Below are PBEsol values of maximum gap near the Fermi level, distance to the site's neighbours and change in volume per atom for 12 point defects in crystals that contain silicon, obtained with GPAW 26.7.0.

<table>
<tr><th>crystal</th><th>crystal structure</th><th>defect</th><th>max. gap near the Fermi level (eV)</th><th>mean distance to neighbours (Å)</th><th>change in volume (%)</th></tr>
<tr><td>SiGe3O8</td><td>C2/m</td><td>Bi-doped, cell of 36 atoms</td><td>0.81</td><td>2.13</td><td>4.902</td></tr>
<tr><td>SiC</td><td>zinc blende</td><td>Bi-doped, cell of 32 atoms</td><td>1.31</td><td>2.16</td><td>3.509</td></tr>
<tr><td>Si5Ge</td><td>I-4m2</td><td>Sb-doped, cell of 30 atoms</td><td>0.44</td><td>2.59</td><td>1.527</td></tr>
<tr><td>HfSiO4</td><td>I4_1/amd</td><td>Pb-doped, cell of 36 atoms</td><td>1.88</td><td>2.25</td><td>1.223</td></tr>
<tr><td>Si2PbC3</td><td>P3m1</td><td>5.56% B</td><td>0.63</td><td>1.99</td><td>0.706</td></tr>
<tr><td>SiGe</td><td>I-4m2</td><td>16.7% As</td><td>0.36</td><td>2.47</td><td>0.076</td></tr>
<tr><td>Si5Ge2</td><td>Cm</td><td>12.5% As</td><td>0.29</td><td>2.44</td><td>-0.311</td></tr>
<tr><td>Si3GeC2</td><td>C2</td><td>25% As</td><td>0.22</td><td>2.35</td><td>-0.506</td></tr>
<tr><td>Sr2Si</td><td>Pnma</td><td>12.5% P</td><td>0.34</td><td>3.36</td><td>-0.891</td></tr>
<tr><td>Si3Ge</td><td>R3m</td><td>C-doped, cell of 48 atoms</td><td>0.37</td><td>2.00</td><td>-2.788</td></tr>
<tr><td>SiGe5</td><td>C222_1</td><td>B-doped, cell of 24 atoms</td><td>0.25</td><td>2.13</td><td>-3.582</td></tr>
<tr><td>Si5Sn</td><td>Imm2</td><td>C-doped, cell of 30 atoms</td><td>0.29</td><td>2.00</td><td>-6.082</td></tr>
</table>

Where the change in volume per atom is larger, the maximum gap near the Fermi level is usually larger too. An exception is Si5Ge2 with 12.5% As: its change in volume per atom is larger than that of C-doped Si3Ge (-0.311 % against -2.788 %), yet its maximum gap near the Fermi level is smaller (0.29 eV against 0.37 eV). A mean maximum gap near the Fermi level of 0.39 eV holds for the 7 crystals that contain germanium, compared with 0.89 eV for the others.